Calculations with vdW-DF-cx in SIESTA 5.4.2 provided the density and bulk modulus of the 7 crystals of space group P-6m2 listed here.

| crystal | density (g/cm³) | bulk modulus (GPa) |
|---|---|---|
| HfWN2 | 14.98 | 313.2 |
| HfMoN2 | 11.70 | 306.9 |
| ZnCoO2 | 5.85 | 167.3 |
| ZnFeO2 | 5.58 | 162.4 |
| Ni2PI | 6.81 | 98.9 |
| GaInS2 | 4.31 | 35.3 |
| GaInTe2 | 5.53 | 29.8 |

In this set, GaInTe2 has the lowest bulk modulus, 29.8 GPa, and HfWN2 the highest, 313.2 GPa. Crystals with a higher density mostly have a higher bulk modulus as well. Ni2PI does not follow this tendency: its density is higher than that of ZnCoO2 (6.81 g/cm³ compared with 5.85 g/cm³), yet its bulk modulus is lower (98.9 GPa compared with 167.3 GPa). The density hardly distinguishes ZnFeO2 from GaInTe2, at 5.58 g/cm³ and 5.53 g/cm³. The bulk modulus, at 162.4 GPa and 29.8 GPa, does.